Let's start with the table. It holds the band gap, elastic constant C44, elastic constant C11 and elastic constant C13 of 7 crystals that contain selenium, all computed with PBEsol in SIESTA 5.4.2.

```
crystal           band gap (eV)  C44 (GPa)  C11 (GPa)  C13 (GPa)
Hg2SeS (P3m1)               0.0        9.8         72       45.3
HgCdSe2 (P6_3mc)            0.0       10.8         71       39.9
ZrSe (NiAs type)            0.0      141.3        185       92.6
Hg4SeS3 (P3m1)              0.0       15.4        103       55.8
Ga2GeSe (I-42d)             0.3       37.6         80       36.9
ScSe (NiAs type)            0.0       80.0        137       79.1
MgCdSe2 (I-42d)             1.6       21.7         64       48.1
```

If you sort by elastic constant C13, the elastic constant C11 tends to climb along with it. It is a tendency, not a strict rule. One pair that breaks the pattern is MgCdSe2 and Ga2GeSe. The elastic constant C13 of MgCdSe2 is 48.1 GPa and that of Ga2GeSe is 36.9 GPa, yet the elastic constant C11 of MgCdSe2, 64 GPa, is lower than the 80 GPa of Ga2GeSe. Of all the crystals here, ZrSe has the highest elastic constant C11, at 185 GPa, and MgCdSe2 has the lowest, at 64 GPa.